### Calculated density of states near the Fermi level and work function for films with (100) faces

The table gives density of states near the Fermi level and work function for 11 films with (100) faces, calculated with PBEsol in CP2K 2026.2. Structures come from an earlier relaxation with PBE.

\begin{tabular}{lrrrr}
\hline
crystal & crystal structure & film & DOS within 0.2 eV of the Fermi level (states/eV per atom) & work function (eV) \\
\hline
Pt3W(100) & I4/mmm & 9.8 Å & 0.8 & 5.478 \\
CoMoSi(100) & Pnma & 12.1 Å & 1.0 & 4.882 \\
Ru2SbP(100) & Pmn2\_1 & 9.4 Å & 0.8 & 4.800 \\
NbMoSi4(100) & Cmmm & 4.6 Å & 0.7 & 4.493 \\
Al3Ga(100) & – & 13 Å, Ga at the surface & 0.4 & 4.270 \\
In4NiAg(100) & I422 & 13.6 Å & 0.5 & 4.053 \\
Al6GaIn(100) & – & 13 Å, In at the surface & 0.4 & 4.035 \\
ZrGa3(100) & I4/mmm & 3.9 Å & 0.7 & 3.970 \\
ZrHfSi2(100) & – & 11 Å, Zr at the surface & 0.5 & 3.790 \\
Hf2CN(100) & C2/m & 14.6 Å & 0.2 & 3.242 \\
Ti2NbN3(100) & C2/m & 6.5 Å & 0.4 & 2.930 \\
\hline
\end{tabular}

Work function and density of states near the Fermi level tend to rise together in this table. Al3Ga(100) and ZrGa3(100) go against this tendency. The work function of Al3Ga(100) is 4.270 eV and that of ZrGa3(100) is 3.970 eV, but the density of states near the Fermi level of Al3Ga(100), 0.4 states/eV per atom, is lower than that of ZrGa3(100), 0.7 states/eV per atom. Density of states near the Fermi level values of 0.4 states/eV per atom for Al6GaIn(100) and 0.5 states/eV per atom for ZrHfSi2(100) give another exception: the density of states near the Fermi level of Al6GaIn(100) is lower, although its work function is larger (4.035 eV against 3.790 eV). Of all entries, Pt3W(100) has the largest work function (5.478 eV) and Ti2NbN3(100) the smallest (2.930 eV).